Table of formation energy and Young's modulus for crystals that contain cadmium

The table lists the calculated formation energy and Young's modulus of 7 crystals that contain cadmium, obtained with revPBE+D3(BJ) in CP2K 2026.2.

```
crystal	structure	formation energy (eV/atom)	Young's modulus (GPa)
Cd4Te3Se	P-43m	-0.34	31.7
Cd2HgTe2Se	I-4m2	-0.35	31.8
Cd5TeSe4	I-4m2	-0.46	32.8
Cd2HgSe2S	I-4m2	-0.46	34.0
Cd3Hg2SeS4	R3m	-0.50	34.6
CdS	zinc blende	-0.72	38.3
Zn2Cd3SeS4	R3m	-0.72	48.0
```

Where the formation energy is higher, the Young's modulus is mostly lower. The Young's modulus ranges from 31.7 GPa for Cd4Te3Se to 48.0 GPa for Zn2Cd3SeS4. The mean Young's modulus is 38.7 GPa for the 4 crystals that contain sulfur and 32.1 GPa for the others.

These results say nothing about whether each crystal can be made, and some of them have only been proposed on paper.